For 11 crystals of space group Pmm2, we calculate the Young's modulus and Drude plasma energy with PBEsol, running the calculations in VASP 6.6.1, and collect the results in the table below.

```
crystal  Young's modulus (GPa)  Drude plasma energy (eV)
TiWC2                      356                     4.447
AgPtMo2                    264                     4.473
AgPtW2                     270                     4.498
NiIrSi2                    262                     4.715
AlCuRu2                    214                     4.903
VWC2                       508                     4.971
PtIrW2                     496                     5.382
PtRuW2                     429                     5.516
PtRhMo2                    426                     5.903
CoCu3                      176                     5.978
In3Au                       17                     9.748
```

Knowing the Drude plasma energy of a crystal here tells us little about its Young's modulus.